The lattice parameter a, density of states near the Fermi level and Fermi velocity of crystals of the Cu3Au type that contain aluminium from calculation

We calculated the lattice parameter a, density of states near the Fermi level and Fermi velocity of 7 crystals of the Cu3Au type that contain aluminium with LDA in CP2K 2026.2. The table collects the results.

```
crystal	a (Å)	DOS within 0.2 eV of the Fermi level (states/eV per atom)	mean Fermi velocity (×10⁵ m/s)
AlNi3	3.48	0.9	2.349
Al3Cu	3.85	0.3	12.457
TiAl3	3.90	0.5	5.412
ScAl3	4.02	0.3	7.798
YAl3	4.18	0.3	8.325
Zr3Al	4.29	0.7	3.609
La3Al	4.89	1.2	3.707
```

Where the Fermi velocity is higher, the density of states near the Fermi level is mostly lower. One exception is La3Al, whose Fermi velocity (3.707 ×10⁵ m/s) is higher than that of AlNi3 (2.349 ×10⁵ m/s) while its density of states near the Fermi level (1.2 states/eV per atom) is higher than that of AlNi3 (0.9 states/eV per atom).